The table lists the elastic constant C44 and mean nearest-neighbour distance of 7 crystals that contain cobalt, calculated with SevenNet-l3i5 in SevenNet 0.13.0.

```
crystal             C44 (GPa)  mean nearest-neighbour distance (Å)
CoNi3PdPt3 (P-4m2)        110                                2.565
Nb2Co7WMo3 (R3m)           68                                2.482
Fe3Co2Ni (P-3m1)           47                                2.395
CoNi6Pd (R-3m)             25                                2.388
CoRu3Si8 (Pm-3m)           12                                2.342
Mn2CoIrGe2 (P-6m2)         11                                2.452
Ba2CoNiSe4 (P4mm)           9                                2.636
```

The elastic constant C44 gives no clear guide to the mean nearest-neighbour distance here. The highest elastic constant C44 belongs to CoNi3PdPt3, at 110 GPa, and the lowest elastic constant C44 to Ba2CoNiSe4, at 9 GPa.